Below are mean nearest-neighbour distance and energy above the bulk of 16 single layers. All values come from MACE-MPA-0+D3(BJ) calculations run in MACE.

```
crystal      mean nearest-neighbour distance (Å)  energy above the bulk (J/m²)
BiBr3                                       2.89                          0.14
Cd3HgBr3Cl5                                 2.71                          0.18
PbI2                                        3.26                          0.19
BiSbI6                                      3.05                          0.20
In6Se5S                                     2.64                          0.28
CeSO                                        2.46                          0.28
Bi3AsSe6                                    2.78                          0.34
LuScBr2O2                                   2.43                          0.36
Nb2SeS3Br4                                  2.43                          0.37
GeSn2Se6                                    2.65                          0.38
HfSnSe2S2                                   2.61                          0.41
Zr2Se3S                                     2.63                          0.43
Nb2O5                                       1.86                          0.49
HfTiAs2Br2                                  2.61                          0.53
Re3S4Cl                                     2.38                          0.54
Bi2S2O                                      2.50                          0.83
```

As a rule, though not without exceptions, a crystal with a larger mean nearest-neighbour distance has a lower energy above the bulk. Not every pair follows this. For GeSn2Se6 the mean nearest-neighbour distance is 2.65 Å, for CeSO it is 2.46 Å, yet the energy above the bulk of GeSn2Se6, at 0.38 J/m², is higher than the 0.28 J/m² of CeSO. Zr2Se3S against LuScBr2O2 breaks the tendency too. The mean nearest-neighbour distance of Zr2Se3S is larger (2.63 Å vs. 2.43 Å), but its energy above the bulk, 0.43 J/m², is higher than the 0.36 J/m² of LuScBr2O2. Of the entries, 4 contain oxygen. Their energy above the bulk averages 0.49 J/m², that of the others 0.33 J/m².